**Mean nearest-neighbour distance and density across a set of crystals that contain ruthenium**

This section collects the mean nearest-neighbour distance and density of 17 crystals that contain ruthenium. Every value was obtained from PBEsol calculations carried out in VASP.

```
crystal               mean nearest-neighbour distance (Å)  density (g/cm³)
TaNbRu2 (P4mm)                                     2.6880             12.7
Ru3Mo (Pmmm)                                       2.6610             12.0
AlAgPtRu (P-43m)                                   2.6575             12.2
CuRu (WC type)                                     2.6070             10.8
TiRu (WC type)                                     2.6052              8.5
ThRu3Si2 (P6/mmm)                                  2.5458             10.2
IrRuGe (P6_3/mmc)                                  2.5279             14.5
Al4CoRhRu2 (Cmmm)                                  2.5278              7.7
Co4Ru2WMo (Amm2)                                   2.5187             12.4
PdRuGe (P4/nmm)                                    2.4551             10.3
Co2PdRu2Si10 (R3m)                                 2.3486              5.6
Sr3Ru2Br2O5 (I4/mmm)                               2.3329              5.8
RuAsS (P2_1/c)                                     2.3263              7.2
RuS2 (Pnnm)                                        2.2660              6.1
Ba2RuBiO6 (Fm-3m)                                  2.1900              7.5
La2GaRuO6 (I4/m)                                   2.0624              7.6
Ru2B3 (P6_3/mmc)                                   2.0440              8.4
```

- Of the crystals listed, IrRuGe has the highest density (14.5 g/cm³), while the lowest density belongs to Co2PdRu2Si10 (5.6 g/cm³).
- On the whole, the mean nearest-neighbour distance follows the density, with crystals of higher density mostly showing a larger mean nearest-neighbour distance.
- Comparing Ru2B3 with Co2PdRu2Si10 shows a departure from the tendency: Ru2B3 has the higher density (8.4 g/cm³ versus 5.6 g/cm³) but the smaller mean nearest-neighbour distance (2.0440 Å versus 2.3486 Å).

It should be kept in mind that such calculations say nothing about whether each of these crystals can be made. Some are known only on paper.